### Calculated elastic constant C44, density and minimum direct gap of crystals of space group R-3c

The elastic constant C44, density and minimum direct gap in this table were calculated for 12 crystals of space group R-3c with PBEsol. The calculations were run in VASP.

| crystal | C44 (GPa) | density (g/cm³) | minimum direct gap (eV) |
|---|---|---|---|
| Ca4PdS6 | 18.8 | 3.3 | 0.690 |
| NaNO3 | 14.6 | 2.3 | 3.281 |
| LiNO3 | 20.9 | 2.4 | 3.390 |
| Sc2O3 | 87.8 | 4.0 | 4.265 |
| CdSe3C | 12.0 | 5.2 | 0.568 |
| MgGeO3 | 46.0 | 4.4 | 2.506 |
| CaSe3C | 13.5 | 3.7 | 1.081 |
| MgSiO3 | 45.4 | 3.2 | 3.739 |
| Al2Se3 | 37.3 | 4.7 | 1.381 |
| ScBO3 | 78.1 | 3.5 | 4.231 |
| MgCO3 | 56.2 | 3.0 | 5.579 |
| LuBO3 | 69.3 | 6.9 | 5.356 |

Taken as a whole, the table shows a tendency for the minimum direct gap to be larger in crystals whose elastic constant C44 is higher. Sc2O3 goes against this trend. Its elastic constant C44 is higher than that of MgCO3, 87.8 GPa against 56.2 GPa. Yet its minimum direct gap is smaller, 4.265 eV against 5.579 eV.